## Values of band gap and effective hole mass for crystals of two elements

The following table covers 13 crystals of two elements. It shows their calculated band gap and effective hole mass, obtained with r2SCAN+rVV10 in VASP 6.6.1. A different method, PBEsol, was used to relax the structures first. Keep in mind that the mean atomic mass is fixed by the formula. It is not an outcome of the calculations.

```
crystal          mean atomic mass (u)  band gap (eV)  hole mass (mₑ)
WO3 (P2_1/c)                       58          1.726             2.2
ZrO2 (Pca2_1)                      41          4.401             2.0
CaF2 (fluorite)                    26          7.878             2.0
HfO2 (rutile)                      70          4.473             1.9
Al2S3 (Cc)                         30          3.367             1.4
Ga2S3 (Cc)                         47          2.336             0.8
In2S3 (Cc)                         65          2.056             0.7
BN (wurtzite)                      12          5.653             0.7
Fe2Si3 (P-4c2)                     39          0.327             0.5
BP (wurtzite)                      21          1.121             0.3
CdSe (wurtzite)                    96          1.091             0.3
Si9Ge (R3m)                        33          0.695             0.2
SiGe9 (I-4m2)                      68          0.556             0.1
```

The largest effective hole mass in this set belongs to WO3, and the smallest effective hole mass belongs to SiGe9. Their values are 2.2 mₑ and 0.1 mₑ. Compare the columns for effective hole mass and band gap. Where the effective hole mass is larger, the band gap is mostly larger too. The tendency does not hold everywhere. Take WO3 and BN. The effective hole mass of WO3 is 2.2 mₑ and that of BN is 0.7 mₑ, so WO3 has the larger effective hole mass. Even so, the band gap of WO3 is smaller than that of BN, 1.726 eV compared with 5.653 eV. The effective hole mass falls steadily along Al2S3 1.4 mₑ, Ga2S3 0.8 mₑ, In2S3 0.7 mₑ. Each step replaces one element by the next one down its group.